For each of 17 point defects in crystals that contain sodium, we calculated the defect formation energy, outward shift of the neighbours and maximum shift of a host atom with MACE-MPA-0, using MACE 0.3.16.

| crystal | crystal structure | defect | defect formation energy (eV) | mean outward shift of neighbours (Å) | max. shift of a host atom (Å) |
|---|---|---|---|---|---|
| Na2LiRh3O6 | C2/m | Rh-on-Na antisite, cell of 36 atoms | 4.624 | -0.087 | 0.108 |
| NaIn2 | P6/mmm | Na vacancy, cell of 35 atoms | 0.740 | -0.056 | 0.152 |
| Na2AuAs | Cmcm | Na vacancy, cell of 31 atoms | 1.089 | -0.052 | 0.346 |
| Na2Te | antifluorite | Na vacancy, cell of 23 atoms | 0.193 | 0.077 | 0.173 |
| Na3InO2 | Pmmm | O vacancy (next to 2 In and 4 Na), cell of 23 atoms | 1.878 | 0.080 | 0.106 |
| Na2SO4 | Cmcm | Na vacancy (6-fold site), cell of 27 atoms | 4.133 | 0.091 | 0.453 |
| NaLiTaNbO6 | R3 | Li vacancy, cell of 39 atoms | 3.656 | 0.101 | 0.153 |
| NaTlO2 | R-3m | Na vacancy, cell of 27 atoms | 3.042 | 0.121 | 0.127 |
| NaScZn4N4 | P2/m | Zn vacancy (4-fold site), cell of 29 atoms | 1.037 | 0.139 | 0.268 |
| Na6LiAgS4 | C2/m | S vacancy (next to 1 Li), cell of 23 atoms | 3.908 | 0.159 | 0.298 |
| Na2SiO3 | Cmc2_1 | Na vacancy, cell of 35 atoms | 3.076 | 0.161 | 0.228 |
| NaLiS2 | P3m1 | Li vacancy (site 3 of 4), cell of 47 atoms | 1.916 | 0.169 | 0.229 |
| NaLiNb2O6 | R3 | O vacancy (3-fold site), cell of 39 atoms | 4.421 | 0.180 | 0.304 |
| Na2CaOF2 | P4/mmm | Ca vacancy, cell of 23 atoms | 8.323 | 0.196 | 0.682 |
| NaLiBrCl | R3m | Br vacancy, cell of 27 atoms | 3.011 | 0.251 | 0.383 |
| NaMnCl3 | R-3 | Cl vacancy, cell of 29 atoms | 2.839 | 0.363 | 0.555 |
| Na2SeO3 | P321 | Na vacancy (site 1 of 3), cell of 35 atoms | 2.314 | 0.404 | 0.454 |

- The O vacancy in Na3InO2 and the Ca vacancy in Na2CaOF2 mark the lower and upper limits of the maximum shift of a host atom, with 0.106 Å and 0.682 Å respectively.
- There is a general trend for the maximum shift of a host atom and the outward shift of the neighbours to rise together, although it does not hold for every crystal.
- The Na vacancy in Na2SO4 goes against the trend when set beside the Li vacancy in NaLiS2. Its maximum shift of a host atom is larger, 0.453 Å against 0.229 Å, while its outward shift of the neighbours is smaller, 0.091 Å against 0.169 Å.
- Although the maximum shift of a host atom of the Na vacancy in Na2SO4 (0.453 Å) is close to that of the Na vacancy in Na2SeO3 (0.454 Å), their outward shift of the neighbours differs clearly, at 0.091 Å and 0.404 Å.

The defects are neutral, and their energies are for atoms exchanged with the pure elements.